A look at band gaps in crystals of space group Pmm2

Using VASP and rSCAN, we calculated the band gaps for 7 crystals of space group Pmm2, and the table shows the results. These calculations start from structures that had already been relaxed with another method, LDA. The average atomic mass comes from the chemical formula rather than from the calculations.

```
crystal,band gap (eV),mean atomic mass (u)
BaZr2PbO6,3.96,62.3
BeCdTeSe,1.56,82.0
Ni3Ag3Sn2,0.00,92.1
ZnCdTeSe,1.13,96.1
CdSnTeSe,0.00,109.4
CdHgTeSe,0.17,129.9
Ag3Au3Sn2,0.00,144.0
```

Here mean atomic mass and band gap pull in opposite directions. Where the mean atomic mass is higher, the band gap is usually smaller. Compare CdHgTeSe with Ni3Ag3Sn2. CdHgTeSe has a higher mean atomic mass, 129.9 u against 92.1 u, and still its band gap, at 0.17 eV, is larger than that of Ni3Ag3Sn2, at 0.00 eV. Averaged over the 3 crystals that contain tin, the band gap is 0.00 eV. Averaged over all the others, it is 1.71 eV.